## Calculated distance to the site's neighbours and change in volume per atom of point defects in crystals that contain aluminium

The 10 point defects in crystals that contain aluminium in the table below were treated with LAK in VASP, and their calculated distance to the site's neighbours and change in volume per atom are listed.

```
crystal    crystal structure                      defect  mean distance to neighbours (Å)  change in volume (%)
Al2Cu                 I4/mcm                       25% V                            2.595                  3.21
ScAl               CsCl type  Ta-doped, cell of 32 atoms                            2.876                 -0.89
AlNiCuAg               F-43m  Pb-doped, cell of 32 atoms                            2.782                  3.28
AlInAsP                  R3m  Ge-doped, cell of 32 atoms                            2.584                  0.99
MgAl2O4                  R3m   F-doped, cell of 28 atoms                            2.072                  3.28
AlGaIn2O6              P-6m2                     16.7% P                            2.074                 16.81
Al5InSb6                  Pm  Ge-doped, cell of 24 atoms                            2.800                  0.85
Ti3Al               P6_3/mmc  In-doped, cell of 24 atoms                            2.944                  1.60
MgAl3                   Cmmm  Sn-doped, cell of 32 atoms                            2.956                  0.97
AlCu               NiAs type  Au-doped, cell of 36 atoms                            2.743                  1.66
```

- At 2.956 Å, the distance to the site's neighbours of Sn-doped MgAl3 is the largest in the set. The smallest value, 2.072 Å, belongs to F-doped MgAl2O4.
- A larger change in volume per atom is, on the whole, accompanied by a smaller distance to the site's neighbours.
- The comparison of Pb-doped AlNiCuAg with Ge-doped AlInAsP runs counter to this trend. Although Pb-doped AlNiCuAg has the larger change in volume per atom of the two (3.28 % against 0.99 %), its distance to the site's neighbours is larger (2.782 Å against 2.584 Å).
- Another departure from the tendency concerns In-doped Ti3Al and Ge-doped Al5InSb6, with change in volume per atom values of 1.60 % and 0.85 % and distance to the site's neighbours values of 2.944 Å and 2.800 Å, respectively, so that the larger change in volume per atom is here accompanied by the larger distance to the site's neighbours.